The change in volume per atom and distance to the site's neighbours of selenium-doped crystals

Using PET-OMAD-S+D3(BJ) in UPET, we obtain the change in volume per atom and distance to the site's neighbours of 15 selenium-doped crystals. The table below lists the results.

| crystal | crystal structure | defect | change in volume (%) | mean distance to neighbours (Å) |
|---|---|---|---|---|
| Sb2Te2S | P3m1 | Se-doped, cell of 45 atoms | 0.4 | 2.826 |
| In2AsP | P-4m2 | Se-doped, cell of 24 atoms | 1.5 | 2.695 |
| GaIn2As3 | I-4m2 | Se-doped, cell of 30 atoms | 0.4 | 2.630 |
| CuInS2 | I-42d | Se-doped, cell of 32 atoms | 1.7 | 2.629 |
| Ga5InSb4As2 | P3m1 | Se-doped, cell of 36 atoms | 0.6 | 2.608 |
| CdS | zinc blende | Se-doped, cell of 32 atoms | 0.8 | 2.595 |
| MgZnCdTe3 | P6_3mc | Se-doped, cell of 36 atoms | −1.2 | 2.565 |
| Ga3SbAs2 | P3m1 | Se-doped, cell of 24 atoms | 0.9 | 2.556 |
| AlAs | wurtzite | Se-doped, cell of 36 atoms | −0.2 | 2.518 |
| AlGa2As2P | Imm2 | Se-doped, cell of 30 atoms | 0.2 | 2.513 |
| WMo3S8 | Pmm2 | Se-doped, cell of 24 atoms | 1.0 | 2.501 |
| AlP | zinc blende | Se-doped, cell of 54 atoms | 0.3 | 2.493 |
| MgZn5Te3S3 | P3m1 | Se-doped, cell of 36 atoms | 0.7 | 2.482 |
| Bi2SiO5 | Cmc2_1 | Se-doped, cell of 32 atoms | 4.9 | 2.173 |
| BN | wurtzite | Se-doped, cell of 36 atoms | 6.2 | 1.862 |

In this table, the change in volume per atom does not follow the distance to the site's neighbours in any clear way. The distance to the site's neighbours is largest for Se-doped Sb2Te2S, at 2.826 Å, and smallest for Se-doped BN, at 1.862 Å.